Overview of crystals of two elements with calculated mean nearest-neighbour distance, shear modulus, formation energy and elastic constant C12

Below are 20 crystals of two elements, each with its mean nearest-neighbour distance, shear modulus, formation energy and elastic constant C12 as calculated with vdW-DF-cx in SIESTA.

| crystal | mean nearest-neighbour distance (Å) | shear modulus (GPa) | formation energy (eV/atom) | C12 (GPa) |
|---|---|---|---|---|
| Mg2Sn (antifluorite) | 2.946 | 29.6 | −0.2091 | 25.7 |
| NbRh3 (Cu3Au type) | 2.729 | 163.6 | −0.5399 | 202.6 |
| SiGe (zinc blende) | 2.425 | 54.8 | 0.0280 | 47.5 |
| LaSc3 (Fm-3m) | 3.246 | 19.2 | 0.0924 | 48.2 |
| TaRh3 (Cu3Au type) | 2.730 | 168.9 | −0.6145 | 214.2 |
| Rh2Sb (antifluorite) | 2.613 | 45.6 | −0.0858 | 128.6 |
| InSe (R3m) | 2.680 | 14.6 | −0.5008 | 20.4 |
| Zn6Mo (Fm-3m) | 2.672 | 51.5 | 0.0257 | 94.4 |
| Sb2Se3 (R-3m) | 2.872 | 24.4 | −0.2971 | 22.3 |
| CuIr (WC type) | 2.644 | 91.2 | 0.1517 | 208.1 |
| HfO2 (P4_2/nmc) | 2.066 | 91.2 | −3.7375 | 241.9 |
| Sb2S3 (R-3m) | 2.744 | 27.2 | −0.4057 | 27.3 |
| VRu (CsCl type) | 2.584 | 77.6 | −0.2398 | 237.8 |
| Rh2Bi (antifluorite) | 2.686 | 28.6 | 0.3497 | 118.1 |
| TiO2 (fluorite) | 2.079 | 83.6 | −3.1104 | 84.7 |
| Mg2Pb (antifluorite) | 2.984 | 25.7 | −0.0618 | 27.2 |
| Si3N4 (Fd-3m) | 1.819 | 247.9 | −1.3044 | 174.0 |
| HfS2 (CdI2 type) | 2.542 | 28.8 | −1.7947 | 27.8 |
| CaAl2 (P6/mmm) | 2.854 | 42.6 | −0.3219 | 26.3 |
| YIn3 (Cu3Au type) | 3.244 | 30.4 | −0.4839 | 43.5 |

Crystals with a higher shear modulus mostly have a higher elastic constant C12 as well. The tendency does not hold between Mg2Sn and LaSc3: the shear modulus is 29.6 GPa for Mg2Sn and 19.2 GPa for LaSc3, but the elastic constant C12 is 25.7 GPa for Mg2Sn and 48.2 GPa for LaSc3, so Mg2Sn has the lower elastic constant C12. The highest elastic constant C12 belongs to HfO2 (241.9 GPa), the lowest to InSe (20.4 GPa). Among the 4 crystals that contain rhodium, the mean elastic constant C12 is 165.9 GPa, against 84.8 GPa for all other entries.